For this report I calculated the Fermi velocity and density of states near the Fermi level of 11 crystals of two elements, using WC in FLEUR, and the results are gathered in the table below. The crystal structures had already been relaxed with PBEsol before these calculations were done.

```
crystal  structure  mean Fermi velocity (×10⁵ m/s)  DOS within 0.2 eV of the Fermi level (states/eV per atom)
InNi     CsCl type                           7.268                                                       0.45
SiC        WC type                          10.676                                                       0.29
PtRe          Pmma                           3.690                                                       0.88
NiRu          R-3m                           3.614                                                       1.34
MnCo       WC type                           3.206                                                       1.28
RuW           Pmma                           3.868                                                       1.03
WP          I4_1md                           4.815                                                       0.53
CoMo          R-3m                           4.300                                                       1.19
CaSi2         R-3m                           4.071                                                       0.25
MnFe          Cmme                           2.446                                                       1.43
MoC       P6_3/mmc                           4.008                                                       0.38
```

Broadly speaking, the Fermi velocity falls as the density of states near the Fermi level rises, though there are some exceptions. InNi and CaSi2 are a case where the tendency fails, since InNi has the higher density of states near the Fermi level (0.45 states/eV per atom compared with 0.25 states/eV per atom) but a Fermi velocity that is higher (7.268 ×10⁵ m/s compared with 4.071 ×10⁵ m/s). Likewise, WP has a higher density of states near the Fermi level than MoC (0.53 states/eV per atom and 0.38 states/eV per atom respectively), but the Fermi velocity of WP is higher, with 4.815 ×10⁵ m/s against 4.008 ×10⁵ m/s. The Fermi velocity is highest for SiC, at 10.676 ×10⁵ m/s, and lowest for MnFe, at 2.446 ×10⁵ m/s.